**Computed shear modulus, elastic constant C12 and elastic constant C44 across crystals of three elements**

Below are 11 crystals of three elements with their shear modulus, elastic constant C12 and elastic constant C44. All values were calculated in MACE at the MACE-MPA-0 level.

| crystal | structure | shear modulus (GPa) | C12 (GPa) | C44 (GPa) |
|---|---|---|---|---|
| LaCrSi | P4/nmm | 16.41 | 27.51 | 6.0 |
| CoAuSn | I4/mmm | 21.03 | 52.24 | 13.4 |
| CoNiSn4 | P4/nmm | 33.65 | 73.15 | 24.9 |
| Al3CuAg | P3m1 | 23.35 | 74.41 | 25.2 |
| Co5CuAg6 | P3m1 | 40.33 | 107.73 | 28.1 |
| CsAsO2 | P6_3/mmc | 36.60 | 49.24 | 30.4 |
| ScGaN2 | P3m1 | 42.81 | 71.97 | 35.0 |
| HfCo2Pt2 | I4/mmm | 34.97 | 214.12 | 43.1 |
| TiAl6Co | P-6m2 | 51.27 | 116.74 | 54.7 |
| CoPtSi | P3m1 | 57.82 | 194.30 | 75.8 |
| YScN2 | P4/nmm | 136.34 | 77.25 | 140.3 |

Most crystals with a higher elastic constant C44 have a higher elastic constant C12 too, but the trend is not strict. CsAsO2 goes against this: its elastic constant C44 is higher than that of CoNiSn4 (30.4 GPa against 24.9 GPa), yet its elastic constant C12 of 49.24 GPa is lower than the 73.15 GPa of CoNiSn4. Of all entries, HfCo2Pt2 shows the highest elastic constant C12 (214.12 GPa) and LaCrSi the lowest (27.51 GPa). The 6 crystals that contain cobalt have a mean elastic constant C12 of 126.38 GPa, the others one of 60.08 GPa.